## Crystals of space group R-3m: calculated mean nearest-neighbour distance and density

This table gives mean nearest-neighbour distance and density for 7 crystals of space group R-3m. The values are not measured. They were calculated with PBEsol, using VASP 6.6.1.

\begin{tabular}{lrr}
\hline
crystal & mean nearest-neighbour distance (Å) & density (g/cm³) \\
\hline
SrPb3 & 3.381 & 9.6 \\
CuW & 2.680 & 14.7 \\
InCo3PbS2 & 2.295 & 8.6 \\
NiAuS2 & 2.265 & 7.9 \\
CoCu5S8 & 2.236 & 4.8 \\
GeSnO4 & 1.770 & 2.9 \\
Cu2H3BrO3 & 1.349 & 4.4 \\
\hline
\end{tabular}

The table shows a tendency for the mean nearest-neighbour distance to increase with the density. Some crystals do not fit this tendency. CuW and SrPb3 do not follow this tendency. CuW has the higher density (14.7 g/cm³ against 9.6 g/cm³), but its mean nearest-neighbour distance is smaller (2.680 Å against 3.381 Å).